### Calculated defect formation energy, gap between filled and empty levels and maximum atomic spin moment for point defects in crystals that contain gallium

The defect formation energy, gap between filled and empty levels and maximum atomic spin moment in this table come from r2SCAN calculations in VASP and cover 11 point defects in crystals that contain gallium.

| crystal | crystal structure | defect | defect formation energy (eV) | gap between filled and empty levels (eV) | max. spin moment of an atom (μB) |
|---|---|---|---|---|---|
| Ga2B3N5 | Cm | N vacancy (site 5 of 5), cell of 29 atoms | 4.8 | 0.442 | 0.158 |
| Sc2AlGaO6 | Cm | Sc vacancy (6-fold site), cell of 29 atoms | 12.0 | 0.630 | 0.672 |
| Ga3InAs4 | Amm2 | As vacancy (next to 2 Ga and 2 In), cell of 31 atoms | 2.5 | 0.000 | 0.116 |
| ScZn3GaO6 | R3m | Zn vacancy (site 3 of 3), cell of 32 atoms | 6.3 | 0.000 | 0.404 |
| Al6GaP7 | Cm | P vacancy (site 1 of 7), cell of 41 atoms | 4.8 | 0.000 | 0.072 |
| GaAlP2 | P3m1 | P vacancy (next to 3 Al and 1 Ga), cell of 35 atoms | 4.4 | 0.035 | 0.209 |
| Ga4P3N | P-4m2 | P interstitial, cell of 33 atoms | 1.3 | 0.536 | 0.270 |
| Al3GaP4 | Amm2 | P vacancy (next to 4 Al), cell of 31 atoms | 4.7 | 0.344 | 0.080 |
| Al3Ga2P5 | Cm | Ga vacancy (site 1 of 2), cell of 29 atoms | 4.9 | 0.225 | 0.302 |
| LiGaSiO4 | C2/m | Li vacancy, cell of 27 atoms | 5.6 | 0.000 | 0.163 |
| Mg2Al3GaO8 | R-3m | Al vacancy, cell of 27 atoms | 12.6 | 0.000 | 0.475 |

In this set, gap between filled and empty levels and maximum atomic spin moment do not seem to be related in any clear way.

For the defects, I used the neutral state and the pure elements as the source and sink of atoms.